### Calculated formation energy, longitudinal speed of sound and transverse speed of sound for a set of crystals that contain indium

This screening covered 12 crystals that contain indium. Their formation energy, longitudinal speed of sound and transverse speed of sound were computed with MACE-MPA-0 in MACE 0.3.16 and are collected in the table. Keep in mind that the mean atomic mass is taken from the formula and is not an output of the calculations. Whether all of these crystals can be made is not something calculations of this kind can answer. Some of them exist only on paper.

```json
[
  {"crystal": "Sc3InO6 (Cm)", "formation energy (eV/atom)": -3.1364, "longitudinal speed of sound (km/s)": 6.8, "mean atomic mass (u)": 34.6, "transverse speed of sound (km/s)": 3.38},
  {"crystal": "TaInSi2O8 (I-4m2)", "formation energy (eV/atom)": -2.6327, "longitudinal speed of sound (km/s)": 7.3, "mean atomic mass (u)": 40.0, "transverse speed of sound (km/s)": 3.64},
  {"crystal": "LaIn2BiO6 (P-3m1)", "formation energy (eV/atom)": -2.0932, "longitudinal speed of sound (km/s)": 5.1, "mean atomic mass (u)": 67.4, "transverse speed of sound (km/s)": 2.54},
  {"crystal": "Zr2InN3 (Immm)", "formation energy (eV/atom)": -0.9465, "longitudinal speed of sound (km/s)": 6.3, "mean atomic mass (u)": 56.5, "transverse speed of sound (km/s)": 3.19},
  {"crystal": "Al3GaIn2N6 (Cm)", "formation energy (eV/atom)": -0.7557, "longitudinal speed of sound (km/s)": 7.3, "mean atomic mass (u)": 38.7, "transverse speed of sound (km/s)": 4.11},
  {"crystal": "Al2InP2N (Pm)", "formation energy (eV/atom)": -0.4712, "longitudinal speed of sound (km/s)": 6.2, "mean atomic mass (u)": 40.8, "transverse speed of sound (km/s)": 3.20},
  {"crystal": "Al8In2Sb4AsP5 (Cm)", "formation energy (eV/atom)": -0.3285, "longitudinal speed of sound (km/s)": 5.3, "mean atomic mass (u)": 58.1, "transverse speed of sound (km/s)": 2.78},
  {"crystal": "GaIn2Te3 (Immm)", "formation energy (eV/atom)": -0.2947, "longitudinal speed of sound (km/s)": 3.1, "mean atomic mass (u)": 113.7, "transverse speed of sound (km/s)": 1.66},
  {"crystal": "Ga3InSbAs3 (Cm)", "formation energy (eV/atom)": -0.2614, "longitudinal speed of sound (km/s)": 4.1, "mean atomic mass (u)": 83.8, "transverse speed of sound (km/s)": 2.22},
  {"crystal": "GaIn3P4 (Amm2)", "formation energy (eV/atom)": -0.2604, "longitudinal speed of sound (km/s)": 5.0, "mean atomic mass (u)": 67.3, "transverse speed of sound (km/s)": 2.64},
  {"crystal": "In4Cu (Ccce)", "formation energy (eV/atom)": 0.0121, "longitudinal speed of sound (km/s)": 2.7, "mean atomic mass (u)": 104.6, "transverse speed of sound (km/s)": 1.09},
  {"crystal": "InCuAg2 (Pmm2)", "formation energy (eV/atom)": 0.0661, "longitudinal speed of sound (km/s)": 3.4, "mean atomic mass (u)": 98.5, "transverse speed of sound (km/s)": 1.51}
]
```

In4Cu and Al3GaIn2N6 mark the lower and upper limits of the transverse speed of sound, with 1.09 km/s and 4.11 km/s respectively. Where the transverse speed of sound is higher, the longitudinal speed of sound is usually higher too. The rule does not hold for every pair. Although Al2InP2N has the higher transverse speed of sound (3.20 km/s, compared with 3.19 km/s for Zr2InN3), its longitudinal speed of sound of 6.2 km/s is lower than the 6.3 km/s of Zr2InN3.